# Results for crystals that contain zinc: bulk modulus, transverse speed of sound, minimum optical phonon frequency and volume per atom

In this round I calculated bulk modulus, transverse speed of sound, minimum optical phonon frequency and volume per atom for 7 crystals that contain zinc using SevenNet with SevenNet-l3i5, and I list the values here.

| crystal | structure | bulk modulus (GPa) | transverse speed of sound (km/s) | min. optical phonon at Γ (cm⁻¹) | volume per atom (Å³) |
|---|---|---|---|---|---|
| Zn3Al2O6 | R3m | 165 | 3.32 | 61.83 | 10.90 |
| Zn2Cd5O7 | C2/m | 132 | 2.37 | −113.79 | 12.72 |
| Ca4ZnO5 | R-3m | 111 | 3.24 | 58.93 | 13.28 |
| ZnCd5Se3S3 | P3m1 | 50 | 1.75 | 22.76 | 27.05 |
| Zn2TeSe | P3m1 | 50 | 1.95 | 46.93 | 26.70 |
| Zn4Te3Se | P3m1 | 46 | 1.90 | 33.04 | 28.18 |
| Zn3Cd2Te3Se2 | Cm | 44 | 1.76 | 35.30 | 29.59 |

- I see a general tendency for a larger volume per atom to go with a lower transverse speed of sound.
- The trend does not hold for Ca4ZnO5 and Zn2Cd5O7. Although the volume per atom of Ca4ZnO5 is larger (13.28 Å³ compared with 12.72 Å³), its transverse speed of sound of 3.24 km/s is higher than the 2.37 km/s of Zn2Cd5O7.
- I split the table: the mean transverse speed of sound is 1.84 km/s for the 4 crystals that contain selenium and 2.98 km/s for the remaining ones.
- Of the crystals in the table, Zn3Al2O6 has the highest transverse speed of sound (3.32 km/s) and ZnCd5Se3S3 the lowest transverse speed of sound (1.75 km/s).

Negative numbers in this phonon table stand for imaginary frequencies. Each one tells me that the structure, as given, is not stable.